I ran PET-MAD-S 1.6 calculations in UPET 0.3.1 for 19 films that contain copper, and the table gives the mean nearest-neighbour distance and surface energy that came out of them.

| crystal | crystal structure | film | mean nearest-neighbour distance (Å) | surface energy (J/m²) |
|---|---|---|---|---|
| TiCu(100) | P4/nmm | 4.7 Å | 2.5685 | 2.3 |
| ZrCuSiAs(100) | P4/nmm | 5.5 Å | 2.5075 | 1.8 |
| CuIr2(101) | I4/mcm | 5.3 Å | 2.4548 | 1.8 |
| Al6CuPt2(10-10) | P-3m1 | 3.6 Å | 2.3987 | 1.6 |
| Al4CuPt(100) | I422 | 12.2 Å | 2.5094 | 1.6 |
| MgAl2Cu(001) | Cmcm | 7.1 Å | 2.5042 | 1.5 |
| AlCu(11-20) | R-3m | 9.7 Å | 2.5325 | 1.4 |
| AlCuAg(11-20) | P3m1 | 4.2 Å | 2.5346 | 1.3 |
| Al2CuAg(100) | Imm2 | 4.4 Å | 2.5363 | 1.3 |
| CuAu(010) | C2/m | 5.5 Å | 2.6263 | 1.3 |
| Al4Cu(110) | I4/mmm | 6.0 Å | 2.6573 | 1.2 |
| Cu3Sn(100) | Pmmn | 6.4 Å | 2.5971 | 1.1 |
| Ga2Cu(001) | P4/mmm | 11.5 Å | 2.5588 | 1.0 |
| LaCu2Sn2(100) | P4/nmm | 4.5 Å | 2.7011 | 1.0 |
| ZrCu2P2(0001) | P-3m1 | 12.2 Å | 2.3420 | 0.8 |
| CuO(101) | P4_2/mmc | 10.3 Å | 1.8670 | 0.8 |
| BaCu2As2(101) | I4/mmm | 7.9 Å | 2.5864 | 0.7 |
| KCuS2(100) | Cmcm | 10.8 Å | 2.4362 | 0.2 |
| CuCl(110) | zinc blende | 5.6 Å | 2.2496 | 0.0 |

Of all the crystals here, TiCu(100) has the highest surface energy (2.3 J/m²), while CuCl(110) has the lowest (0.0 J/m²). If I sort the crystals by surface energy, the mean nearest-neighbour distances show no clear pattern along the list.